Listed here are 7 crystals with the hcp structure together with their volume per atom, density and lattice parameter c, which were computed with EAM using LAMMPS.

```
crystal  volume per atom (Å³)  density (g/cm³)  c (Å)
Ta                     18.393            16.34   4.86
Ru                     13.581            12.36   4.29
Co                     11.141             8.78   4.06
Zr                     23.404             6.47   5.17
Ti                     17.671             4.50   4.68
Al                     17.016             2.63   4.94
Mg                     23.093             1.75   5.21
```

In general, a larger volume per atom goes along with a larger lattice parameter c in this set. The tendency does not hold for every pair. Ta has the larger volume per atom (18.393 Å³ against 17.016 Å³ for Al), yet its lattice parameter c of 4.86 Å is smaller than that of Al, at 4.94 Å. The lattice parameter c ranges from 4.06 Å for Co up to 5.21 Å for Mg.